For 10 crystals of space group Pnma, we calculated mean nearest-neighbour distance and electronic permittivity with r2SCAN in the unnamed plane-wave code. The results are in the table.

```
crystal  mean nearest-neighbour distance (Å)  electronic relative permittivity
YAlO3                                  1.972                              3.85
MgH2                                   1.983                              4.96
LaTa3O9                                1.998                              5.16
HfO2                                   2.138                              5.32
ThO2                                   2.335                              5.00
BiIO                                   2.481                              6.67
BaF2                                   2.634                              2.46
CaCl2                                  2.822                              3.17
LaYSe3                                 2.852                              7.04
BaCl2                                  3.129                              3.06
```

We see no clear link between the electronic permittivity and the mean nearest-neighbour distance here. LaYSe3 has the highest electronic permittivity, at 7.04. BaF2 has the lowest electronic permittivity, at 2.46.